### A table of volume per atom and density for crystals that contain carbon

Calculations with PET-OMat-S+D3(BJ), carried out in UPET 0.3.1, provided the volume per atom and density of the 12 crystals that contain carbon given in the table. Do not count the mean atomic mass among the results. You can work it out from the formula.

```
crystal           structure  volume per atom (Å³)  mean atomic mass (u)  density (g/cm³)
HfSiC2                 P3m1                 12.97                 57.65              7.4
K4PbCS                  R3m                 34.92                 58.24              2.8
GeC3                  P-6m2                 12.74                 27.17              3.5
MgB2C2                P-3m1                  7.24                 13.99              3.2
As2H2C9S2Cl2            P-1                 15.56                 23.23              2.5
Si4GeC5               I-4m2                 10.57                 24.50              3.8
LiInC          half-Heusler                 12.83                 44.59              5.8
PtH12C12N2Cl4           P-1                 11.41                 16.81              2.4
H3CBr                P2_1/c                 13.73                 18.99              2.3
Sc4C3                  R-3m                 15.68                 30.84              3.3
TaGaC2               P6_3mc                 13.48                 68.67              8.5
FeC5O5                 C2/c                 15.76                 17.81              1.9
```

Which crystal has the highest density? It is TaGaC2, at 8.5 g/cm³. The lowest belongs to FeC5O5, at 1.9 g/cm³. The density and the mean atomic mass tend to rise together in this table. A crystal with a higher density will most often have a higher mean atomic mass. A few may break the pattern.

Here is a case that breaks the rule. Si4GeC5 has a density of 3.8 g/cm³, K4PbCS one of 2.8 g/cm³. So the density is higher for Si4GeC5. Its mean atomic mass is 24.50 u, though, and that is lower than 58.24 u for K4PbCS. The lower density of K4PbCS comes from roomier packing alone. Its volume per atom is 34.92 Å³, against 10.57 Å³ for Si4GeC5. This outweighs its heavier atoms.